### A computational survey of ionisation energy and minimum direct gap in films with (001) faces

We report the ionisation energy and minimum direct gap of 11 films with (001) faces. All values were obtained from r2SCAN calculations performed with GPAW 26.7.0.

\begin{tabular}{lrrrr}
\hline
crystal & crystal structure & film & ionisation energy (eV) & minimum direct gap (eV) \\
\hline
ZrGeO4(001) & I4\_1/a & 10.5 Å & 7.830 & 4.495 \\
MgO(001) & – & 8 Å, Mg at the surface & 5.458 & 4.271 \\
NaReO4(001) & I4\_1/a & 8.7 Å & 8.427 & 3.879 \\
BiPO4(001) & Cmcm & 3.6 Å & 7.376 & 3.561 \\
Ta2O5(001) & C2/c & 8.1 Å & 8.674 & 3.473 \\
TaAlO4(001) & P2/c & 7.3 Å & 6.914 & 3.438 \\
TiO2(001) & Pbcn & 4.9 Å & 7.258 & 2.852 \\
SrCaTe2(001) & – & 13 Å, Ca at the surface & 5.133 & 2.303 \\
MgGeO2(001) & Pnma & 15.1 Å & 5.439 & 1.870 \\
Si(001) & diamond & 8.2 Å, H-capped & 5.295 & 1.715 \\
Pb3TeSe2(001) & Immm & 19.8 Å & 4.558 & 0.521 \\
\hline
\end{tabular}

- Of all entries, ZrGeO4(001) shows the largest minimum direct gap, 4.495 eV, whereas the minimum direct gap of Pb3TeSe2(001), 0.521 eV, is the smallest.
- With some exceptions, the crystals with a higher ionisation energy also show a larger minimum direct gap.
- This tendency is not without exceptions. Although Ta2O5(001) has the higher ionisation energy (8.674 eV against 5.458 eV for MgO(001)), its minimum direct gap of 3.473 eV is smaller than that of MgO(001), 4.271 eV.